Point defects in crystals that contain boron: defect formation energy, density of states near the Fermi level and outward shift of the neighbours

The defect formation energy, density of states near the Fermi level and outward shift of the neighbours of 10 point defects in crystals that contain boron were obtained from LDA calculations run in VASP 6.6.1, and the results are tabulated here.

```
crystal	crystal structure	defect	defect formation energy (eV)	DOS within 0.4 eV of the Fermi level (states/eV per atom)	mean outward shift of neighbours (Å)
MgB2	P6/mmm	B vacancy, cell of 23 atoms	1.93	0.2	0.312
Al5BP2N4	P3m1	Al-on-P antisite (3-fold site), cell of 36 atoms	2.47	0.1	0.097
Mo2BC	R-3m	B vacancy, cell of 27 atoms	-0.05	0.5	0.093
LaB4C2	P4/mmm	B-on-C antisite, cell of 28 atoms	-2.31	0.3	0.093
NbReB4	P-6m2	B vacancy (site 1 of 6), cell of 47 atoms	2.33	0.3	0.086
VBC	P-6m2	C vacancy, cell of 35 atoms	-0.53	0.6	0.003
Ru2B3	P6_3/mmc	Ru vacancy, cell of 39 atoms	3.14	0.2	-0.084
AlRe2B2	Cmmm	B vacancy, cell of 24 atoms	-0.77	0.3	-0.104
InBP2	R3m	B-on-P antisite (3-fold site), cell of 28 atoms	1.87	0.2	-0.227
LuNi2B2C	I4/mmm	B vacancy, cell of 29 atoms	2.11	0.3	-0.236
```

The largest outward shift of the neighbours in the table, 0.312 Å, was found for the B vacancy in MgB2. The smallest, −0.236 Å, was found for the B vacancy in LuNi2B2C. The densities of states near the Fermi level did not follow the outward shifts of the neighbours in any clear way.

The defects were neutral, and their energies were for atoms exchanged with the pure elements.